For 6 crystals of space group Pmma, the densities of states near the Fermi level listed here were calculated with LDA, using SIESTA 5.4.2. Before these calculations, the structures were relaxed with another method, r2SCAN. The mean atomic mass in the table is not a result of the calculations but follows from the formula.

| crystal | DOS within 0.2 eV of the Fermi level (states/eV per atom) | mean atomic mass (u) |
|---|---|---|
| IrW | 0.626 | 188.0 |
| IrMo | 0.690 | 144.1 |
| VMoN2 | 0.493 | 43.7 |
| WMoN2 | 0.437 | 77.0 |
| NbMoN2 | 0.445 | 54.2 |
| AlMoN2 | 0.383 | 37.7 |

At the top of the range in density of states near the Fermi level stands IrMo with 0.690 states/eV per atom, while AlMoN2, with 0.383 states/eV per atom, sits at the bottom. As a rule, the mean atomic mass tends to be higher where the density of states near the Fermi level is higher. Against this tendency, VMoN2 has a higher density of states near the Fermi level than WMoN2 (0.493 states/eV per atom against 0.437 states/eV per atom) but a lower mean atomic mass (43.7 u against 77.0 u).